The outward shift of the neighbours and density of states near the Fermi level of point defects in crystals that contain silicon

Here we have 12 point defects in crystals that contain silicon. For each one the table gives the outward shift of the neighbours and density of states near the Fermi level. These are calculated values, from PBEsol runs in the unnamed plane-wave code.

| crystal | crystal structure | defect | mean outward shift of neighbours (Å) | DOS within 0.4 eV of the Fermi level (states/eV per atom) |
|---|---|---|---|---|
| Si5GeSnC | Cm | Ge-on-C antisite, cell of 32 atoms | 0.39 | 0.2 |
| HfNi2Si2 | I4/mmm | Hf-on-Ni antisite, cell of 25 atoms | 0.23 | 0.4 |
| WSiC2 | P6_3mc | W-on-Si antisite, cell of 32 atoms | 0.08 | 0.4 |
| NiPdSi2 | Pmn2_1 | Pd-on-Ni antisite, cell of 32 atoms | 0.06 | 0.3 |
| CoNi3Si4 | Pm | Si-on-Ni antisite (site 3 of 3), cell of 32 atoms | 0.04 | 0.3 |
| WMoSi3Ge | Amm2 | W-on-Mo antisite, cell of 36 atoms | 0.00 | 0.2 |
| NiIr2Si6 | I4/mmm | Ni-on-Si antisite (next to 2 Ir, 2 Ni and 6 Si), cell of 36 atoms | -0.01 | 0.4 |
| ZrTiSi4 | Amm2 | Si vacancy (site 4 of 4), cell of 29 atoms | -0.03 | 0.3 |
| W4Si7Ge | Amm2 | Si vacancy (site 4 of 5), cell of 35 atoms | -0.03 | 0.3 |
| NbSi2 | P6_422 | Nb vacancy, cell of 26 atoms | -0.06 | 0.3 |
| Ti2CoNi2Si4 | P3m1 | Ni vacancy (next to 5 Si and 3 Ti), cell of 35 atoms | -0.06 | 0.4 |
| Si5C3 | P3m1 | C-on-Si antisite (site 5 of 5), cell of 32 atoms | -0.23 | 0.2 |

Look at the outward shift of the neighbours and density of states near the Fermi level columns side by side. No clear trend appears in this set. Start with the extremes. The Ge-on-C antisite in Si5GeSnC has the largest outward shift of the neighbours in the table, at 0.39 Å. The C-on-Si antisite in Si5C3 has the smallest, at -0.23 Å.